How crystals that contain boron differ in density, Fermi velocity, formation energy and mean nearest-neighbour distance

Collected below are 9 crystals that contain boron and their density, Fermi velocity, formation energy and mean nearest-neighbour distance, each value the result of an LDA calculation in VASP. One known tendency of LDA is to give slightly smaller volumes than measured, and hence slightly high densities.

\begin{tabular}{lrrrr}
\hline
crystal & density (g/cm³) & mean Fermi velocity (×10⁵ m/s) & formation energy (eV/atom) & mean nearest-neighbour distance (Å) \\
\hline
LiBTe2 (P3m1) & 5.1 & 4.00 & 0.04 & 2.30 \\
BAs (NiAs type) & 5.9 & 11.44 & 0.95 & 2.29 \\
ZrVB2 (P4/mmm) & 5.8 & 6.21 & -0.24 & 2.26 \\
CuBSe2 (P3m1) & 5.8 & 3.59 & 0.08 & 2.10 \\
NbWB2 (Amm2) & 11.7 & 6.00 & -0.65 & 2.10 \\
NiB (Cmcm) & 7.5 & 4.92 & -0.31 & 1.92 \\
AlBSbN (R3m) & 5.1 & 5.35 & -0.33 & 1.83 \\
VBC (P-6m2) & 5.6 & 4.39 & -0.22 & 1.83 \\
NiCuBC (Amm2) & 7.4 & 3.45 & 0.32 & 1.81 \\
\hline
\end{tabular}

Set side by side, the Fermi velocities and densities in the table do not follow each other in any obvious way.